**Computed band gaps for crystals that contain magnesium**

The band gaps shown here for 17 crystals that contain magnesium were not measured but calculated, with rev-vdW-DF2 as implemented in VASP 6.6.1. These calculations were performed on structures relaxed in advance with r2SCAN. Unlike the other columns, the mean atomic mass was derived from the formula of each crystal rather than calculated.

```
crystal     structure  band gap (eV)  mean atomic mass (u)
MgPbSeS        P4/mmm          0.000                    86
LaMg2TaO6      P4/mmm          0.000                    46
MgAu3        P6_3/mmc          0.000                   154
MgScAu6         P-6m2          0.000                   156
MgHg4Te4Se        I-4          0.000                   142
LuMg2TaO6      P4/mmm          0.000                    50
MgGeBi2         I-42d          0.000                   129
YMg2TaO6       P4/mmm          0.452                    41
MgGeAs2         I-42d          0.679                    62
Mg2ScTaO6      P4/mmm          1.112                    37
MgPbS2           P3m1          1.125                    74
MgZn2Te3           Cm          1.197                    90
MgGeP2          I-42d          1.424                    40
Mg2SiSnN4        P2_1          2.324                    31
MgGa2O4           R3m          2.629                    33
MgAlGaO4           Cm          3.260                    26
MgF2           rutile          7.105                    21
```

In most cases, a larger band gap was accompanied by a lower mean atomic mass. A comparison of MgZn2Te3 and LaMg2TaO6 gave a contrary result: MgZn2Te3 had a larger band gap (1.197 eV, against 0.000 eV for LaMg2TaO6), but its mean atomic mass was higher (90 u, against 46 u).